For 9 crystals that contain aluminium we calculated the mean nearest-neighbour distance, formation energy and density with PET-OMAD-S, using UPET. The results are collected in the table below.

<table>
<tr><th>crystal</th><th>mean nearest-neighbour distance (Å)</th><th>formation energy (eV/atom)</th><th>density (g/cm³)</th></tr>
<tr><td>TaAl5 (P6_322)</td><td>2.786</td><td>-0.176</td><td>5.52</td></tr>
<tr><td>AlIn (Cmmm)</td><td>3.033</td><td>0.196</td><td>5.47</td></tr>
<tr><td>ZnAlGa (R-3m)</td><td>2.565</td><td>0.047</td><td>5.10</td></tr>
<tr><td>Al2Cd (I4/mmm)</td><td>2.867</td><td>0.094</td><td>5.08</td></tr>
<tr><td>Y2AlGaN4 (P3m1)</td><td>2.022</td><td>-1.156</td><td>4.81</td></tr>
<tr><td>Al3Ga2Sb5 (C2)</td><td>2.652</td><td>-0.117</td><td>4.77</td></tr>
<tr><td>AlGa3P4 (Amm2)</td><td>2.357</td><td>-0.442</td><td>3.70</td></tr>
<tr><td>Al7In (P4/mmm)</td><td>2.849</td><td>0.073</td><td>3.63</td></tr>
<tr><td>TiAl5 (R-3c)</td><td>2.755</td><td>-0.210</td><td>3.20</td></tr>
</table>

The largest mean nearest-neighbour distance in the table belongs to AlIn, and the smallest mean nearest-neighbour distance belongs to Y2AlGaN4. Sorting by mean nearest-neighbour distance and by formation energy gives broadly similar orders, since crystals with a larger mean nearest-neighbour distance tend to have a higher formation energy. A counterexample: TaAl5 (mean nearest-neighbour distance 2.786 Å, formation energy -0.176 eV/atom) and ZnAlGa (mean nearest-neighbour distance 2.565 Å, formation energy 0.047 eV/atom). The mean nearest-neighbour distance of TaAl5 is larger, yet its formation energy is lower.